### Calculated band gaps of crystals that contain scandium

For 9 crystals that contain scandium, the band gaps were calculated with HSE03 using VASP, and the results are given below. The crystal structures were relaxed beforehand with a different method, PBE. The mean atomic mass is not a calculated result but follows from the formula.

| crystal | band gap (eV) | mean atomic mass (u) |
|---|---|---|
| ScN (P6_3/mmc) | 1.298 | 29 |
| LiScCu2O4 (P4/mmm) | 0.000 | 30 |
| ScAlGaN3 (I4mm) | 1.748 | 31 |
| YSc2Al2InN6 (C2) | 2.473 | 36 |
| YScO3 (R3c) | 6.005 | 36 |
| SrCaScRuO6 (R3) | 1.788 | 37 |
| ScAlIn2O6 (R3) | 3.851 | 40 |
| ScInN2 (Pmmn) | 2.499 | 47 |
| ScBiO3 (R3c) | 4.059 | 60 |

The largest band gap in the table belongs to YScO3 (6.005 eV), the smallest to LiScCu2O4 (0.000 eV). Crystals with a larger band gap mostly have a higher mean atomic mass as well, though not without exception. Against this tendency, YScO3 combines a larger band gap than ScInN2 (6.005 eV against 2.499 eV) with a mean atomic mass that is lower (36 u against 47 u). Some of these crystals exist only on paper, and calculations of this kind do not establish whether all of them can be made.